Calculated values of longitudinal speed of sound, density and transverse speed of sound are given for 9 crystals of space group P4mm that contain oxygen. All calculations were carried out in MACE at the MACE-MPA-0 level.

```
crystal       longitudinal speed of sound (km/s)  density (g/cm³)  transverse speed of sound (km/s)
MoTeO6                                      7.59              4.7                             4.382
TaNbP2O10                                   6.20              4.7                             3.559
Na2TaNbO6                                   6.41              5.4                             3.460
BaCaTi2O6                                   5.54              4.8                             3.195
Sr2ZrHfO6                                   6.02              6.2                             3.149
Ti2SnPbO6                                   4.48              5.9                             2.533
PbTiO3                                      4.30              7.0                             2.439
BaSrCuTeO2                                  4.16              5.9                             2.328
CeCu2BiSe2O2                                3.57              7.8                             1.819
```

Crystals with a higher density tend to have a lower transverse speed of sound. Against this tendency, the transverse speed of sound of Sr2ZrHfO6 (3.149 km/s) is higher than that of BaSrCuTeO2 (2.328 km/s), even though the density of Sr2ZrHfO6 (6.2 g/cm³) is higher than that of BaSrCuTeO2 (5.9 g/cm³).